Below are the elastic constant C11 and elastic constant C33 of 9 crystals that contain yttrium, all calculated with SevenNet-0 in SevenNet 0.13.0.

| crystal | structure | C11 (GPa) | C33 (GPa) |
|---|---|---|---|
| Y3InN4 | R-3m | 239.99 | 243.18 |
| SmY2ClO4 | P4/mmm | 156.02 | 93.97 |
| YScAl2O6 | P-3m1 | 260.22 | 287.42 |
| YNbInC | P6_3mc | 144.25 | 189.55 |
| YAlO3 | P3m1 | 218.57 | 33.67 |
| Y2ScBiO6 | R3 | 226.12 | 149.03 |
| YAl4GaN6 | P3m1 | 272.81 | 286.70 |
| Y2Si3P4O3 | P-42_1m | 121.51 | 111.82 |
| YAlInN3 | P3m1 | 267.08 | 331.75 |

The highest elastic constant C11 belongs to YAl4GaN6 (272.81 GPa), while Y2Si3P4O3 has the lowest (121.51 GPa). On the whole, the elastic constant C11 rises with the elastic constant C33 in this table. YNbInC and YAlO3 go the other way. The elastic constant C33 is 189.55 GPa for YNbInC and 33.67 GPa for YAlO3, so higher for YNbInC, but the elastic constant C11 of YNbInC is lower, 144.25 GPa against 218.57 GPa.